The bulk modulus and lattice parameter c in this table belong to 7 crystals of space group I4_1md that contain oxygen and result from calculations with PET-OMAD-S in UPET.

| crystal | bulk modulus (GPa) | c (Å) |
|---|---|---|
| WGeO4 | 135.12 | 6.17 |
| SiGeO4 | 252.53 | 5.57 |
| HfSnO4 | 198.21 | 6.43 |
| GeSnO4 | 198.20 | 6.10 |
| RuSiO4 | 275.03 | 5.81 |
| HfGeO4 | 210.69 | 6.15 |
| SnSiO4 | 211.90 | 5.91 |

Of all entries, RuSiO4 shows the highest bulk modulus (275.03 GPa) and WGeO4 the lowest (135.12 GPa). In general, a higher bulk modulus goes with a smaller lattice parameter c in this table. HfSnO4 does not fit this tendency: its bulk modulus is higher than that of WGeO4 (198.21 GPa against 135.12 GPa), yet its lattice parameter c is larger, 6.43 Å against 6.17 Å. The 3 crystals that contain silicon have a mean bulk modulus of 246.49 GPa. The others average 185.56 GPa.